## Table: electron affinity, band gap and ionisation energy of films that contain lead

We look at 8 films that contain lead. Their electron affinity, band gap and ionisation energy were calculated with LDA. The code was PySCF. The crystal structures were relaxed beforehand with PBE.

| crystal | crystal structure | film | electron affinity (eV) | band gap (eV) | ionisation energy (eV) |
|---|---|---|---|---|---|
| Pb2TeS(11-20) | R-3m | 4.4 Å | 3.73 | 1.4 | 5.1 |
| SnPb2Se2S(11-20) | P3m1 | 4.3 Å | 3.78 | 1.3 | 5.0 |
| SnPbSeS(11-20) | R3m | 8.5 Å | 3.94 | 0.9 | 4.9 |
| CsPbBr3(100) | I4/mcm | 16.6 Å | 4.14 | 2.1 | 6.3 |
| PbTe(001) | rock salt | 9.8 Å | 4.17 | 0.8 | 5.0 |
| Pb3Te2Se(10-10) | P-3m1 | 15.8 Å | 4.29 | 0.6 | 4.8 |
| GeSn2Pb(11-20) | P3m1 | 4.6 Å | 4.51 | 0.3 | 4.8 |
| Pb4SeS3(10-10) | R-3m | 6.2 Å | 4.57 | 0.4 | 5.0 |

The largest band gap in the table belongs to CsPbBr3(100). The smallest belongs to GeSn2Pb(11-20). Compare band gap and electron affinity. In most cases, the crystal with the larger band gap has the smaller electron affinity. CsPbBr3(100) and SnPb2Se2S(11-20) are one exception. The band gap of CsPbBr3(100) is larger (2.1 eV against 1.3 eV). But its electron affinity is larger (4.14 eV against 3.78 eV).